This table covers 20 crystals that contain arsenic. Their minimum direct gaps were calculated with PW91 using SIESTA. Structural relaxation preceded these calculations and was done with PBE. Unlike the other columns, the mean atomic mass requires no calculation beyond the formula.

| crystal | structure | minimum direct gap (eV) | mean atomic mass (u) |
|---|---|---|---|
| Al3Ga2Sb3As2 | Cm | 0.415 | 73.55 |
| TiTl2As2S6 | P-3 | 1.067 | 72.62 |
| AlGa4As5 | Cm | 0.455 | 68.05 |
| Ga4As3P | R3m | 0.482 | 66.83 |
| AlGa2As3 | Imm2 | 0.748 | 65.20 |
| AlGa2As3 | Cm | 0.564 | 65.20 |
| CaZn2As2 | P-3m1 | 0.523 | 64.14 |
| Al3GaInAs5 | R3m | 0.397 | 64.01 |
| GaAlAs2 | P3m1 | 0.736 | 61.64 |
| Ga5As2P3 | R3m | 0.947 | 59.14 |
| BaCaLuAsO6 | F-43m | 2.884 | 52.33 |
| AlGa3AsP3 | Amm2 | 1.312 | 50.50 |
| BaCaLaAsO6 | F-43m | 3.428 | 48.72 |
| Al2BAs3 | P3m1 | 0.419 | 48.26 |
| TaAsO5 | Pnma | 2.914 | 47.98 |
| BaCaYAsO6 | F-43m | 3.262 | 43.72 |
| Zn2As2O7 | C2/m | 2.092 | 35.69 |
| AlAsO3 | R3m | 4.503 | 29.98 |
| Li2NbAsO6 | R3 | 2.771 | 27.77 |
| AlAsO4 | P3_121 | 3.646 | 27.65 |

In this set the minimum direct gap is largest for AlAsO3 (4.503 eV) and smallest for Al3GaInAs5 (0.397 eV). A larger minimum direct gap goes, on the whole, with a lower mean atomic mass.

TiTl2As2S6 runs against this tendency: its minimum direct gap of 1.067 eV is larger than that of Al2BAs3 (0.419 eV), yet its mean atomic mass, 72.62 u, is higher than the 48.26 u of Al2BAs3. A further exception is Ga4As3P: its minimum direct gap of 0.482 eV is larger than the 0.397 eV of Al3GaInAs5, yet its mean atomic mass of 66.83 u is higher than that of Al3GaInAs5 (64.01 u). Averaged over the 8 crystals that contain oxygen, the minimum direct gap is 3.188 eV, against 0.672 eV for the rest. Close in minimum direct gap at 0.415 eV and 0.419 eV, Al3Ga2Sb3As2 and Al2BAs3 stand well apart in mean atomic mass, at 73.55 u and 48.26 u.